Calculated elastic constant C12, lattice parameter a and estimated Vickers hardness for crystals of space group P3m1

Here we report the elastic constant C12, lattice parameter a and estimated Vickers hardness for 15 crystals of space group P3m1, all calculated with LDA using CP2K 2026.2.

| crystal | C12 (GPa) | a (Å) | estimated Vickers hardness (GPa) |
|---|---|---|---|
| GaInP2 | 51.4 | 3.9592 | 6.28 |
| Al3Ga3SbAs5 | 45.1 | 4.0345 | 6.12 |
| GaAlN2 | 134.0 | 3.1226 | 17.86 |
| Al2SbAs | 41.5 | 4.1359 | 5.33 |
| GaIn2Sb3 | 31.7 | 4.4770 | 3.77 |
| Ge3C | 64.3 | 3.5530 | 9.21 |
| Al2GaIn3P6 | 50.2 | 3.9780 | 6.15 |
| AlGaInAs3 | 41.8 | 4.0744 | 5.66 |
| Al2InAsP2 | 49.0 | 3.9747 | 6.08 |
| GaBSbP | 49.8 | 3.7149 | 10.57 |
| In6As5P | 42.8 | 4.2520 | 4.24 |
| AlIn2Sb3 | 32.6 | 4.4843 | 3.85 |
| Al3Sb2As | 37.3 | 4.2081 | 5.25 |
| Al2AsP | 55.1 | 3.9003 | 6.70 |
| Al4SbAs3 | 45.2 | 4.0539 | 5.77 |

The elastic constant C12 ranges from 31.7 GPa for GaIn2Sb3 to 134.0 GPa for GaAlN2. The data show a tendency for the elastic constant C12 to fall as the lattice parameter a rises, so crystals with a larger lattice parameter a mostly show a lower elastic constant C12. GaInP2 breaks the pattern relative to GaBSbP. Its lattice parameter a is larger (3.9592 Å against 3.7149 Å), while its elastic constant C12 is higher (51.4 GPa against 49.8 GPa).